### The volume per atom, density and band gap of crystals that contain zinc from calculation

The table lists the calculated volume per atom, density and band gap of 16 crystals that contain zinc, obtained with PBE in VASP.

| crystal | structure | volume per atom (Å³) | density (g/cm³) | band gap (eV) |
|---|---|---|---|---|
| ZnF2 | Pbcn | 12.0 | 4.75 | 3.52 |
| ZnCl2 | rutile | 22.7 | 3.33 | 2.98 |
| V2Zn3O8 | Cmce | 11.6 | 4.69 | 2.66 |
| MgZnO2 | I4_1/amd | 9.9 | 5.10 | 1.73 |
| ZnHgPt2F12 | P-1 | 14.3 | 6.43 | 1.70 |
| CaZnPI | R3m | 29.1 | 3.76 | 1.59 |
| Zn3CdTe4 | R3m | 31.2 | 5.45 | 0.74 |
| Mg4ZnHg3Te6Se2 | Cm | 32.8 | 5.34 | 0.62 |
| ZnS | NiAs type | 16.8 | 4.81 | 0.40 |
| Sc2ZnPbO6 | P-6m2 | 13.0 | 5.85 | 0.00 |
| Zn2Bi | P6/mmm | 22.0 | 8.54 | 0.00 |
| Zn4GaNi5 | P4/m | 12.2 | 8.52 | 0.00 |
| Ce4ZnCu2Au | Pmmm | 21.6 | 9.13 | 0.00 |
| Zn7Te6Se | R-3m | 23.3 | 6.62 | 0.00 |
| BaZn2Ga2 | P4/nmm | 22.7 | 5.96 | 0.00 |
| Mg2ZnHgO4 | P4mm | 11.8 | 6.67 | 0.00 |

A higher density mostly goes with a smaller band gap. One exception is ZnHgPt2F12, whose density (6.43 g/cm³) is higher than that of ZnS (4.81 g/cm³) while its band gap (1.70 eV) is larger than that of ZnS (0.40 eV). Nearly equal density does not imply similar band gap: ZnF2 and ZnS have 4.75 g/cm³ and 4.81 g/cm³, but 3.52 eV and 0.40 eV.

Band gaps from PBE typically fall below measured values. The volumes calculated with PBE usually exceed measured ones slightly, so the densities are slightly underestimated.